# Energy above the bulk, mean nearest-neighbour distance and band gap of sheets that contain selenium

This table covers 13 sheets that contain selenium. It shows energy above the bulk, mean nearest-neighbour distance and band gap. Each value is a PBE+D3(BJ) result from the unnamed code.

\begin{tabular}{lrrrr}
\hline
crystal & form & energy above the bulk (J/m²) & mean nearest-neighbour distance (Å) & band gap (eV) \\
\hline
WMo3Te6Se2 & 2 layers & 0.57 & 2.66 & 0.00 \\
NbSe2 & 2 layers & 0.59 & 2.60 & 0.00 \\
TiPtTeSe3 & single layer & 0.51 & 2.51 & 0.00 \\
Hf2TeSe2S & 4 layers & 0.43 & 2.64 & 0.00 \\
Pt3Te2Se4 & single layer & 0.83 & 2.58 & 0.00 \\
ZrSnSe4 & 4 layers & 0.42 & 2.70 & 0.00 \\
ZrHfTaSe6 & 2 layers & 0.53 & 2.63 & 0.00 \\
SiSeS & 3 layers & 0.40 & 2.37 & 0.18 \\
PtSe2 & 2 layers & 0.71 & 2.52 & 0.24 \\
GeSnSe2S2 & single layer & 0.35 & 2.52 & 0.41 \\
SnSeS & 5 layers & 0.35 & 2.64 & 0.75 \\
InBiSe3 & 2 layers & 0.40 & 2.80 & 0.83 \\
GeAsSe & single layer & 0.36 & 2.41 & 1.90 \\
\hline
\end{tabular}

As a rule, a higher energy above the bulk goes with a smaller band gap. Some crystals may not follow it. Take PtSe2 and Hf2TeSe2S. PtSe2 has the higher energy above the bulk, 0.71 J/m² against 0.43 J/m². But its band gap is larger, 0.24 eV against 0.00 eV. Group the crystals by whether they contain platinum. There are 3 that do, with a mean energy above the bulk of 0.68 J/m². The others have a mean of 0.44 J/m².